Calculations with the unnamed plane-wave code at the r2SCAN+rVV10 level have now been completed for 15 point defects in crystals that contain aluminium, and the table gives their gap between filled and empty levels and defect formation energy.

| crystal | crystal structure | defect | gap between filled and empty levels (eV) | defect formation energy (eV) |
|---|---|---|---|---|
| La2AlFeO6 | R-3 | Al vacancy, cell of 39 atoms | 0.71 | 8.05 |
| ScAlN2 | P4/mmm | N vacancy (next to 4 Al and 2 Sc), cell of 63 atoms | 0.00 | 4.09 |
| Li3AlGa2Se3S3 | Cm | Li vacancy (site 2 of 2), cell of 35 atoms | 0.00 | 2.81 |
| Sc3Al3GaIn4BN12 | P3 | In vacancy (site 3 of 4), cell of 23 atoms | 0.71 | 6.20 |
| AlIn3N4 | P-43m | N vacancy, cell of 31 atoms | 0.00 | 2.43 |
| ScAl3O6 | R3 | O vacancy (site 1 of 2), cell of 39 atoms | 2.92 | 7.44 |
| BaAlGeF | P4/nmm | Cu interstitial, cell of 33 atoms | 0.00 | 1.82 |
| AlGa6P4N3 | R3m | Al-on-Ga antisite (site 2 of 6), cell of 42 atoms | 0.00 | -0.36 |
| GaAlP2 | R3m | Ga-on-Al antisite, cell of 28 atoms | 0.90 | 0.13 |
| ScAlGaInO6 | R3 | Al-on-In antisite, cell of 40 atoms | 4.05 | -3.10 |
| Al4Ga3AsP6 | R3m | Ga-on-Al antisite (site 3 of 4), cell of 56 atoms | 1.41 | 0.45 |
| Sc2AlGaO6 | R3 | Al vacancy, cell of 39 atoms | 0.48 | 12.93 |
| Y2ScAlO6 | R3 | Y vacancy (site 2 of 2), cell of 39 atoms | 0.02 | 13.63 |
| AlInP2 | Pmc2_1 | Al-on-In antisite, cell of 32 atoms | 1.80 | -0.69 |
| Al4Ga4Sb5As3 | Cm | Ga vacancy (site 2 of 4), cell of 31 atoms | 0.00 | 2.68 |

No clear connection between gap between filled and empty levels and defect formation energy appears in these results. On average, the gap between filled and empty levels comes to 1.64 eV for the 5 crystals that contain oxygen, against 0.48 eV for the rest.

Defect energies are given for neutral defects, with atoms exchanged with the pure elements.